The minimum direct gaps of crystals that contain gallium

This table gives the minimum direct gaps for 9 crystals that contain gallium. The values come from calculations with PBEsol, done in Elk. These calculations start from structures relaxed with LDA. The mean atomic mass in the table was not calculated. It is taken from the formula.

```json
[
  {"crystal": "ScGaN2", "structure": "R-3m", "minimum direct gap (eV)": 2.849, "mean atomic mass (u)": 35.67},
  {"crystal": "GaN", "structure": "wurtzite", "minimum direct gap (eV)": 2.057, "mean atomic mass (u)": 41.87},
  {"crystal": "GaP", "structure": "zinc blende", "minimum direct gap (eV)": 2.033, "mean atomic mass (u)": 50.35},
  {"crystal": "YScGaN3", "structure": "P3m1", "minimum direct gap (eV)": 1.677, "mean atomic mass (u)": 40.93},
  {"crystal": "GaP", "structure": "wurtzite", "minimum direct gap (eV)": 1.370, "mean atomic mass (u)": 50.35},
  {"crystal": "GaP", "structure": "R-3m", "minimum direct gap (eV)": 1.208, "mean atomic mass (u)": 50.35},
  {"crystal": "GaAlAs2", "structure": "P-4m2", "minimum direct gap (eV)": 1.175, "mean atomic mass (u)": 61.64},
  {"crystal": "AlGaSbP", "structure": "P3m1", "minimum direct gap (eV)": 0.300, "mean atomic mass (u)": 62.36},
  {"crystal": "GaAlSb2", "structure": "P3m1", "minimum direct gap (eV)": 0.221, "mean atomic mass (u)": 85.06}
]
```

- Most crystals with a larger minimum direct gap have a lower mean atomic mass. The rule is not strict.
- Compare GaN with YScGaN3. The minimum direct gap is larger for GaN (2.057 eV) than for YScGaN3 (1.677 eV). Still, the mean atomic mass of GaN is higher, at 41.87 u against 40.93 u.
- The mean minimum direct gap is 0.565 eV for the 3 crystals that contain aluminium. It is 1.866 eV for the remaining crystals.